The table below lists the gap between filled and empty levels, maximum atomic spin moment, change in volume per atom and distance to the site's neighbours of 16 point defects in crystals that contain oxygen, all calculated with HSE06 in the unnamed plane-wave code.

| crystal | crystal structure | defect | gap between filled and empty levels (eV) | max. spin moment of an atom (μB) | change in volume (%) | mean distance to neighbours (Å) |
|---|---|---|---|---|---|---|
| HfO2 | P4_2/nmc | 12.5% Co | 2.39 | 3.3 | -1.665 | 1.8342 |
| V2O5 | C2/c | 5% N | 1.97 | 0.9 | 1.239 | 1.8635 |
| LiLa2FeO6 | R-3 | Rh-doped, cell of 40 atoms | 1.52 | 2.7 | 1.681 | 1.9233 |
| LaNbO4 | I4_1/a | 12.5% Hf | 0.00 | 0.1 | 0.246 | 1.9740 |
| LiNbO3 | R3c | 7.14% Te | 1.00 | 0.2 | 0.305 | 2.0402 |
| Ta2O5 | Cmmm | 25% Sn | 1.90 | 0.8 | 2.585 | 2.0474 |
| NbGaO4 | C2/m | 16.7% Zn | 1.79 | 0.8 | 1.281 | 2.1327 |
| MnNiHO3 | Cmc2_1 | Au-doped, cell of 24 atoms | 3.26 | 3.5 | 2.822 | 2.1457 |
| BaAl2O4 | P6_322 | 25% Pb | 0.91 | 0.2 | 8.540 | 2.1716 |
| ZrO2 | Pca2_1 | Sb-doped, cell of 48 atoms | 1.28 | 0.2 | 0.659 | 2.2111 |
| CaSnO3 | R-3 | Bi-doped, cell of 40 atoms | 1.12 | 0.2 | 1.585 | 2.2248 |
| CaAl2O4 | P2_1/m | Pb-doped, cell of 28 atoms | 1.10 | 0.2 | 7.130 | 2.2381 |
| SrSc2O4 | Cmcm | Pb-doped, cell of 42 atoms | 0.95 | 0.2 | 2.204 | 2.3221 |
| Li2O | Pnma | As-doped, cell of 48 atoms | 1.58 | 0.4 | 9.750 | 2.3972 |
| Ba2LaRuO6 | P-1 | Cl-doped, cell of 40 atoms | 1.04 | 1.8 | 1.922 | 2.4129 |
| SiO2 | C2/c | 8.33% Br | 2.42 | 0.1 | 11.851 | 2.5593 |

SiO2 with 8.33% Br has the largest distance to the site's neighbours in the table, at 2.5593 Å. The smallest distance to the site's neighbours belongs to HfO2 with 12.5% Co, at 1.8342 Å. There is a tendency for a larger change in volume per atom to go with a larger distance to the site's neighbours. It is a tendency, not a strict rule. The tendency does not hold for BaAl2O4 with 25% Pb and Cl-doped Ba2LaRuO6. Although BaAl2O4 with 25% Pb has a larger change in volume per atom (8.540 % against 1.922 %), its distance to the site's neighbours (2.1716 Å) is smaller than that of Cl-doped Ba2LaRuO6 (2.4129 Å). Rh-doped LiLa2FeO6 and Sb-doped ZrO2 go against the trend as well. The change in volume per atom of Rh-doped LiLa2FeO6 is larger (1.681 % compared with 0.659 %), but its distance to the site's neighbours (1.9233 Å) is smaller than that of Sb-doped ZrO2 (2.2111 Å).